### Change in volume per atom and substitution energy for a set of antimony-doped crystals

This table covers 8 antimony-doped crystals. Its columns show the change in volume per atom and substitution energy. Each value is the result of a calculation with PBEsol, done in the unnamed code.

```
crystal      crystal structure                      defect  change in volume (%)  substitution energy (eV)
CoSi                     P2_13  Sb-doped, cell of 32 atoms                   5.0                       6.7
GaN                   wurtzite  Sb-doped, cell of 36 atoms                   3.0                       4.4
WSi2                    P6_222  Sb-doped, cell of 27 atoms                   3.0                       3.3
Ru4Si3Ge                    R3  Sb-doped, cell of 32 atoms                   2.2                       2.1
WSiGe                     I4mm  Sb-doped, cell of 27 atoms                   2.0                       1.6
PtSe                  P4_2/mmc  Sb-doped, cell of 32 atoms                   1.1                       1.2
Mg3Pb4Se4S3                R3m  Sb-doped, cell of 42 atoms                   0.7                       2.2
Ca3GeO                    Imma  Sb-doped, cell of 30 atoms                   0.6                      −0.5
```

There is a clear trend. A higher substitution energy tends to come with a larger change in volume per atom. A few crystals may break it. Sb-doped Mg3Pb4Se4S3 and Sb-doped WSiGe go against the trend. The substitution energy is 2.2 eV for Sb-doped Mg3Pb4Se4S3 and 1.6 eV for Sb-doped WSiGe. But the change in volume per atom is 0.7 % for Sb-doped Mg3Pb4Se4S3 and 2.0 % for Sb-doped WSiGe, so it is smaller for Sb-doped Mg3Pb4Se4S3.

Two points about the defects. They are neutral, and their energies are for atoms exchanged with the pure elements.